Films with (100) faces: ionisation energy and electron affinity

For 7 films with (100) faces we computed the ionisation energy and electron affinity with TPSS in VASP 6.6.1, and the results are collected in the table. Before these calculations, the structures had already been relaxed with PBEsol.

```
crystal         crystal structure                     film  ionisation energy (eV)  electron affinity (eV)
ZnCl2(100)                 Pna2_1                    9.6 Å                    7.17                     3.6
ZrO2(100)                  Pca2_1                   10.5 Å                    7.29                     3.4
Ga2InN3(100)               Cmc2_1                    9.9 Å                    6.01                     4.7
Al2GaAs3(100)               I-4m2                    4.0 Å                    5.54                     3.7
BaSrZr2O6(100)              I-42m                    5.8 Å                    5.07                     1.2
Zr2SeO3(100)                    –  10 Å, Se at the surface                    5.76                     5.0
Ag2Se(100)             P2_12_12_1                    9.0 Å                    5.21                     4.2
```

The ionisation energy spans the range from 5.07 eV for BaSrZr2O6(100) to 7.29 eV for ZrO2(100). In this table the ionisation energy and the electron affinity show no clear relation to each other.